**Density and mean nearest-neighbour distance of crystals of space group I4_1/amd**

Below are the density and mean nearest-neighbour distance of 10 crystals of space group I4_1/amd. They come from SevenNet-l3i5 calculations in SevenNet 0.13.0. The column for mean atomic mass is derived from the formula rather than calculated.

| crystal | density (g/cm³) | mean nearest-neighbour distance (Å) | mean atomic mass (u) |
|---|---|---|---|
| Mg2AgSn2 | 5.473 | 2.8384 | 79 |
| Al | 2.324 | 2.7298 | 27 |
| HfSe2 | 6.914 | 2.6578 | 112 |
| YInN2 | 6.865 | 2.3169 | 58 |
| W2N | 17.218 | 2.0720 | 127 |
| Ti2N | 4.760 | 2.0520 | 37 |
| BaCu2O2 | 5.783 | 2.0108 | 59 |
| SiO2 | 3.768 | 1.7717 | 20 |
| CeSiO4 | 4.935 | 1.7612 | 39 |
| ScPO4 | 3.586 | 1.6574 | 23 |

The highest density in the table belongs to W2N (17.218 g/cm³). The lowest density belongs to Al (2.324 g/cm³). Crystals with a higher mean atomic mass tend to have a higher density. An exception is Mg2AgSn2. Its mean atomic mass of 79 u is higher than the 58 u of YInN2. Its density of 5.473 g/cm³ is lower than the 6.865 g/cm³ of YInN2. The volume per atom of Mg2AgSn2 is 23.90 Å³, compared with 14.01 Å³ for YInN2. This outweighs the heavier atoms of Mg2AgSn2, so Mg2AgSn2 is the less dense of the two. Al and SiO2 also break the trend. Al has the higher mean atomic mass (27 u vs. 20 u), yet its density is lower than that of SiO2 (2.324 g/cm³ vs. 3.768 g/cm³). Al is less dense than SiO2 despite its heavier atoms. The reason is the room they take up: the volume per atom is 19.28 Å³, against 8.83 Å³ for SiO2. For the 3 crystals that contain nitrogen, the density averages 9.614 g/cm³. The remaining crystals average 4.683 g/cm³.